Table of bulk modulus and elastic constant C11 for 11 crystals of space group P3m1. The calculations were done in UPET with PET-OMat-S. The column for mean atomic mass is just taken from the formula, no calculation involved.

| crystal | bulk modulus (GPa) | mean atomic mass (u) | C11 (GPa) |
|---|---|---|---|
| TiTa4NbC6 | 298.36 | 78.05 | 527.8 |
| HfTiTa2Nb2C6 | 274.61 | 70.51 | 506.0 |
| Ti4WCN4 | 266.01 | 44.33 | 510.5 |
| FeCo3Pt2 | 198.37 | 103.80 | 346.9 |
| Al3CoNiCu | 148.62 | 43.69 | 271.5 |
| CoCu4O5 | 131.09 | 39.31 | 152.4 |
| Al2B2P3N | 121.83 | 22.81 | 223.2 |
| NiAgPdSn | 74.06 | 97.92 | 88.3 |
| Zn6Te2SeS3 | 54.38 | 68.55 | 91.3 |
| Mg4SiSn3P8 | 51.31 | 45.58 | 82.9 |
| BaSrZnAs2 | 35.11 | 88.03 | 63.3 |

Roughly speaking, bulk modulus follows elastic constant C11: a higher elastic constant C11 mostly goes with a higher bulk modulus. Not every pair follows it. For Ti4WCN4 the elastic constant C11 is 510.5 GPa and for HfTiTa2Nb2C6 it is 506.0 GPa, but the bulk modulus of Ti4WCN4 (266.01 GPa) is lower than that of HfTiTa2Nb2C6 (274.61 GPa). Splitting the table: the 3 crystals that contain carbon average 279.66 GPa in bulk modulus, the rest 101.85 GPa. Of all crystals in the table, TiTa4NbC6 has the highest bulk modulus (298.36 GPa) and BaSrZnAs2 the lowest bulk modulus (35.11 GPa).